Calculated mean nearest-neighbour distance, minimum direct gap and formation energy of crystals that contain scandium

The table below lists the mean nearest-neighbour distance, minimum direct gap and formation energy of 16 crystals that contain scandium. All values were calculated with r2SCAN in VASP 6.6.1.

| crystal | mean nearest-neighbour distance (Å) | minimum direct gap (eV) | formation energy (eV/atom) |
|---|---|---|---|
| Sc3GaH12 (R-3m) | 1.85 | 1.811 | −0.1120 |
| Sc2AlIn3N6 (Fmmm) | 2.19 | 1.716 | −0.8326 |
| Sc2Ga2InN5 (Immm) | 2.17 | 2.024 | −0.8826 |
| ScInAg2S4 (P222_1) | 2.48 | 1.766 | −0.9363 |
| KMgScN2 (P-4m2) | 2.30 | 2.764 | −1.0001 |
| Sc2GaInN4 (P-42m) | 2.04 | 2.317 | −1.0796 |
| Sc2GaInS6 (P-6m2) | 2.50 | 0.534 | −1.3101 |
| Y2ScInN4 (Cm) | 2.32 | 1.718 | −1.5152 |
| Sc7InN8 (Cmmm) | 2.24 | 0.640 | −1.9186 |
| NaScSn2O6 (P4/mmm) | 2.14 | 2.826 | −2.0397 |
| YScN2 (P4/nmm) | 2.26 | 0.462 | −2.0606 |
| Sc2Al3InCd3O12 (Cm) | 1.98 | 2.397 | −2.6204 |
| MgScGaO4 (R3m) | 1.97 | 3.920 | −2.9908 |
| LaScAl2O6 (P-3m1) | 1.93 | 4.266 | −3.4168 |
| Sc2Ti2O7 (Fd-3m) | 1.99 | 2.831 | −3.5324 |
| ScF3 (ReO3 type) | 2.02 | 7.484 | −4.2649 |

A tendency was apparent for the minimum direct gap to be smaller in crystals whose mean nearest-neighbour distance was larger. This did not hold for NaScSn2O6 and Sc3GaH12. The mean nearest-neighbour distance of NaScSn2O6, 2.14 Å, exceeded that of Sc3GaH12, 1.85 Å, but the minimum direct gap of NaScSn2O6 was larger, at 2.826 eV against 1.811 eV. Separating the 8 crystals that contain indium from the others gave a mean minimum direct gap of 1.639 eV for the former and 3.296 eV for the latter.